# Calculated density, mean nearest-neighbour distance and formation energy for crystals that contain hafnium

Table of density, mean nearest-neighbour distance and formation energy, calculated with PBEsol in SIESTA, covering 9 crystals that contain hafnium. The column of mean atomic mass was worked out from the formulae, not calculated.

```
crystal            density (g/cm³)  mean nearest-neighbour distance (Å)  formation energy (eV/atom)  mean atomic mass (u)
Hf2SiN4 (spinel)               9.1                                 1.93                       −1.60                    63
HfMn2 (P6_3/mmc)              11.8                                 2.53                       −0.31                    96
HfTiH4 (P4/mmm)                8.2                                 1.95                       −0.67                    38
HfIn (Pnma)                   11.0                                 2.84                       −0.03                   147
HfTa2C3 (I4/mmm)              14.1                                 2.22                       −0.85                    96
KCaHfNbO6 (F-43m)              5.7                                 2.16                       −3.09                    45
HfTiO4 (I4_1/a)                7.7                                 1.90                       −3.56                    48
Hf3P4 (I-43d)                  9.4                                 2.65                       −1.12                    94
HfRuN2 (P-6m2)                11.9                                 2.20                       −0.59                    77
```

Of all entries, HfTa2C3 shows the highest density (14.1 g/cm³) and KCaHfNbO6 the lowest (5.7 g/cm³). On the whole, crystals with a higher density also have a higher mean atomic mass, though not without exception. The trend fails for HfRuN2 and HfIn. Although the density of HfRuN2 is higher (11.9 g/cm³, against 11.0 g/cm³), its mean atomic mass is lower, at 77 u against 147 u. The heavier atoms of HfIn would raise its density, but a volume per atom of 22.073 Å³, against 10.724 Å³ for HfRuN2, more than offsets them. Hence HfIn is the less dense.